# Results for crystals that contain titanium: birefringence, density and volume per atom

Calculations with r2SCAN+D3(BJ), run in the unnamed code, provide the birefringence, density and volume per atom of the 8 crystals that contain titanium below.

| crystal | structure | birefringence, extraordinary less ordinary index | density (g/cm³) | volume per atom (Å³) |
|---|---|---|---|---|
| Mg2TiSnO6 | R3 | -0.19 | 4.851 | 10.65 |
| SrMgTi2O6 | Fm-3m | 0.00 | 4.425 | 11.39 |
| TiO2 | Fd-3m | 0.00 | 1.832 | 24.13 |
| BaTiF6 | R-3m | 0.04 | 4.394 | 14.13 |
| La2MgTiO6 | R-3 | -0.06 | 6.166 | 12.01 |
| TiGeO4 | P6_3mc | 0.00 | 2.273 | 22.46 |
| CdTiO3 | R3c | -0.15 | 6.195 | 11.17 |
| TiO2 | I4_1/amd | -0.09 | 3.909 | 11.31 |

BaTiF6 shows the highest birefringence in the table, at 0.04, while Mg2TiSnO6 shows the lowest birefringence, at -0.19. As a rule, the birefringence is higher where the volume per atom is larger, with some exceptions. Compared with BaTiF6, TiO2 (Fd-3m) has a larger volume per atom (24.13 Å³ against 14.13 Å³) and still a birefringence that is lower (0.00 against 0.04). A similar volume per atom does not mean a similar birefringence: SrMgTi2O6 has 11.39 Å³ and 0.00, CdTiO3 has 11.17 Å³ and -0.15.